For 6 single layers that contain selenium, we calculated the ionisation energy and electron affinity using TPSS as implemented in VASP, and the results are collected here. Before the calculations, the structures were relaxed using PBE+D3(BJ).

```
crystal,ionisation energy (eV),electron affinity (eV)
WSeS,5.388,3.69
MoSe2,5.361,3.79
InSe,6.061,4.30
BiSbTeSe2,5.649,4.66
Bi2Se3,6.011,5.00
SnSeS,6.199,5.18
```

As a general tendency, the electron affinity is larger in crystals whose ionisation energy is higher. An exception appears for WSeS and MoSe2, where WSeS has the higher ionisation energy (5.388 eV against 5.361 eV) but a smaller electron affinity (3.69 eV against 3.79 eV). At the two ends of the ionisation energy range sit SnSeS, with 6.199 eV, and MoSe2, with 5.361 eV.